# Values of band gaps for crystals that contain aluminium

Calculations with PBE+D3(BJ) in ABINIT 10.8.3 yield the band gaps of the 6 crystals that contain aluminium in the table. Before these calculations, the structures were relaxed with PBEsol. No calculation is needed for the mean atomic mass, which follows from the formula.

```
crystal,mean atomic mass (u),band gap (eV)
Al2O3 (R3m),20.4,4.23
GaAl3N4 (P3m1),25.8,3.38
CaAlSnBO6 (R3),29.3,3.11
CaAl2SnO6 (R-3),30.9,4.11
Al3InAs2P2 (Fmm2),50.9,1.29
KAlTe2 (I4/mcm),80.3,1.66
```

A higher mean atomic mass mostly goes with a smaller band gap. A counterexample is CaAl2SnO6, whose mean atomic mass of 30.9 u is higher than the 25.8 u of GaAl3N4, while its band gap, 4.11 eV, is larger than the 3.38 eV found for GaAl3N4. In the table, the largest band gap belongs to Al2O3 (4.23 eV) and the smallest band gap to Al3InAs2P2 (1.29 eV).